Results for crystals of space group P2 that contain oxygen: lattice parameter b and lattice parameter a

The 12 crystals of space group P2 that contain oxygen in the table below were calculated with CHGNet 0.3.0 in the chgnet package, and for each we give the lattice parameter b and lattice parameter a.

```
crystal	b (Å)	a (Å)
ZrSiGeO6	6.1904	5.3433
MgZnW2O8	5.7771	4.7423
ZrHfTiMoO8	5.6212	5.6092
ZrHfNbMoO8	5.7374	5.7382
Hf2TiMoO8	5.5975	5.5939
MgCdW2O8	5.9032	4.9059
WSn3O8	5.8365	4.9422
TaNbIn2O8	5.8789	4.9095
Hf2SiSnO8	5.5946	4.6959
MgHgW2O8	5.9683	4.9722
MgZnMo2O8	5.7858	4.7382
SiGe3O8	5.3133	4.3122
```

Looking at the lattice parameter b, the largest value belongs to ZrSiGeO6 (6.1904 Å) and the smallest to SiGe3O8 (5.3133 Å). We find no clear relation between the lattice parameter b and the lattice parameter a in this table.

In the series MgZnW2O8 5.7771 Å, MgCdW2O8 5.9032 Å, MgHgW2O8 5.9683 Å, where only one element changes down its group, the lattice parameter b increases step by step. Averaged over the 4 crystals that contain hafnium, the lattice parameter b is 5.6377 Å. For the remaining crystals it is 5.8317 Å.